**Point defects in crystals that contain platinum: density of states near the Fermi level and maximum atomic spin moment**

Calculated density of states near the Fermi level and maximum atomic spin moment for 6 point defects in crystals that contain platinum are given in the table. The calculations used PBEsol as implemented in Quantum ESPRESSO 7.5. The geometries used here come from an earlier relaxation with PBE.

```
crystal       crystal structure                                          defect  DOS within 0.4 eV of the Fermi level (states/eV per atom)  max. spin moment of an atom (μB)
Cu3Pt2Ir                   P3m1                                          25% Ga                                                       0.78                             0.004
FeNiPt                     P3m1  25% Co, −1% biaxial strain in the (0001) plane                                                       0.95                             2.885
Fe3Ni4Pd2Pt3               Pmm2                                          25% Mn                                                       0.95                             3.492
FeNiPt2                  P4/mmm                                          25% Al                                                       0.99                             3.033
Mn3Ni8Pt                 P4/mmm                                        12.5% Co                                                       1.10                             3.295
Co2Ni9Pt                 P4/mmm                                        11.1% Cu                                                       1.42                             1.875
```

Cu3Pt2Ir with 25% Ga shows the lowest density of states near the Fermi level (0.78 states/eV per atom), and Co2Ni9Pt with 11.1% Cu the highest (1.42 states/eV per atom). The maximum atomic spin moment does not follow the density of states near the Fermi level in any recognisable pattern here.